Calculations with LDA in CP2K provided the work function and density of states near the Fermi level of 14 films that contain aluminium, which are listed in the table below. Before these calculations, all structures were relaxed with PBE.

\begin{tabular}{lrrrr}
\hline
crystal & crystal structure & film & work function (eV) & DOS within 0.2 eV of the Fermi level (states/eV per atom) \\
\hline
AlCu(100) & C2/m & 17.3 Å & 4.670 & 0.32 \\
TiAl4(001) & Immm & 7.0 Å & 4.660 & 1.05 \\
AlCo(001) & P2\_13 & 9.2 Å & 4.613 & 1.23 \\
Ti3Al2Ga(001) & P2/m & 20.8 Å & 4.534 & 1.02 \\
ZrAl3(100) & I4/mmm & 8.0 Å & 4.432 & 0.55 \\
AlNi(11-20) & R-3m & 6.8 Å & 4.399 & 0.69 \\
TiAl6Mo(010) & C2/m & 3.8 Å & 4.335 & 1.14 \\
TiAlC2(10-10) & R-3m & 3.6 Å & 4.226 & 0.41 \\
YAlSi(110) & Cmcm & 14.9 Å & 4.215 & 0.46 \\
Al2Cu(110) & Immm & 11.3 Å & 4.194 & 0.36 \\
Al12Mo(001) & Im-3 & 11.4 Å & 4.159 & 0.45 \\
Ca3Al2GaSb(100) & Imm2 & 4.3 Å & 3.691 & 0.73 \\
LaAlGe(110) & I4\_1md & 6.2 Å & 3.630 & 0.43 \\
Ti4Al2CN(11-20) & P-3m1 & 7.6 Å & 3.373 & 0.74 \\
\hline
\end{tabular}

The density of states near the Fermi level ranges from 0.32 states/eV per atom for AlCu(100) to 1.23 states/eV per atom for AlCo(001). No clear trend connects the work function with the density of states near the Fermi level among these crystals. AlCu(100) and TiAl4(001) differ little in work function (4.670 eV and 4.660 eV) but markedly in density of states near the Fermi level (0.32 states/eV per atom and 1.05 states/eV per atom).